Substitution energy and maximum gap near the Fermi level for a set of point defects in crystals that contain aluminium

This data set holds 13 point defects in crystals that contain aluminium with their substitution energy and maximum gap near the Fermi level, all calculated with LDA using Quantum ESPRESSO.

```
crystal     crystal structure                                                               defect  substitution energy (eV)  max. gap near the Fermi level (eV)
Sc3AlInN5                 R3m                                           Hg-doped, cell of 40 atoms                      6.52                                0.58
AlGa4As3P2                R3m                                           Sb-doped, cell of 30 atoms                      0.70                                0.60
Al4InSbAs4               Imm2                                           Ga-doped, cell of 30 atoms                      0.20                                0.75
ScAlN2                   R-3m   Pb-doped, +2% biaxial strain in the (0001) plane, cell of 32 atoms                      8.05                                0.78
AlInAsP                   R3m                                           Si-doped, cell of 28 atoms                      0.72                                0.93
InAlN2                   P3m1                                           Si-doped, cell of 36 atoms                      1.55                                0.98
Al2AsP                   P3m1                                           In-doped, cell of 36 atoms                      0.71                                1.00
Al4AsP3                  Amm2  Hg-doped, −1.2% biaxial strain in the (001) plane, cell of 32 atoms                      2.19                                1.04
AlGa5AsP5                  Pm                                           Zn-doped, cell of 24 atoms                      0.84                                1.09
AlGa4P5                   R3m                                           Si-doped, cell of 30 atoms                      2.31                                1.13
GaAlN2                  P-4m2                                            C-doped, cell of 32 atoms                      4.90                                2.56
Al2CdS4                   I-4                                           Ga-doped, cell of 35 atoms                      1.03                                2.79
Al2O3                    C2/m                                           Ga-doped, cell of 30 atoms                      2.91                                4.46
```

In this set, the substitution energy did not follow the maximum gap near the Fermi level in any clear way.

All defects were treated as neutral. Their energies refer to atoms exchanged with the pure elements.